The volume per atom and effective electron mass in this table come from r2SCAN calculations in VASP 6.6.1 and cover 11 crystals that contain chlorine.

```
crystal        structure  volume per atom (Å³)  electron mass (mₑ)
Ba2AsCl             R-3m                  36.7                0.47
Cs2TeCl6           Fm-3m                  32.7                0.66
InCl           rock salt                  32.5                0.30
Cs2GeCl6           Fm-3m                  30.5                0.67
CsCuCl2           P4/nmm                  27.6                0.34
Li8I7Cl            Fm-3m                  25.8                0.44
ZnSiCl6              P-3                  23.0                1.40
Ca2NCl              R-3m                  19.0                0.58
NaCuCl2             R-3m                  18.8                0.35
Al2Cl3F3            Fmmm                  17.2                0.40
Na4InBH8Cl2O8      P-4m2                  11.5                0.53
```

Of all entries, ZnSiCl6 has the largest effective electron mass, at 1.40 mₑ, and InCl has the smallest, at 0.30 mₑ. Effective electron mass does not follow volume per atom in any obvious way in these data.